For each of 12 crystals that contain cadmium, the file records the volume per atom and minimum direct gap as calculated with PBE using GPAW 26.7.0.

```
crystal       structure  volume per atom (Å³)  minimum direct gap (eV)
CdHg2Te3             C2                 33.34                      0.8
Cd3TeSe2           Imm2                 31.55                      0.4
Cs2CdFeGe6N6      Fm-3m                 31.02                      1.5
Cd3HgSe2S2           Pm                 27.98                      0.3
CdS            wurtzite                 25.93                      1.1
Mn2ZnCdSe4           Pm                 25.62                      0.8
Zn2CdSe2S         I-4m2                 24.20                      1.0
CdSnS3              R-3                 22.86                      0.5
ZnCdSn4O6            Cm                 17.90                      1.4
Cd2PbF6          I4/mmm                 14.95                      3.3
Cd4B3SbO10           Cm                 12.73                      2.7
CaCdC2O6            R-3                 12.34                      4.2
```

In most cases, the entries with a larger volume per atom are those with a smaller minimum direct gap. Cs2CdFeGe6N6 and CdSnS3 go against this tendency. The volume per atom of Cs2CdFeGe6N6 is larger (31.02 Å³ compared with 22.86 Å³), but its minimum direct gap, at 1.5 eV, is larger than the 0.5 eV of CdSnS3. At 33.34 Å³, the volume per atom of CdHg2Te3 is the largest in the table, whereas that of CaCdC2O6, at 12.34 Å³, is the smallest. Averaged over the 3 entries that contain oxygen, the volume per atom is 14.32 Å³, compared with 26.38 Å³ for the rest.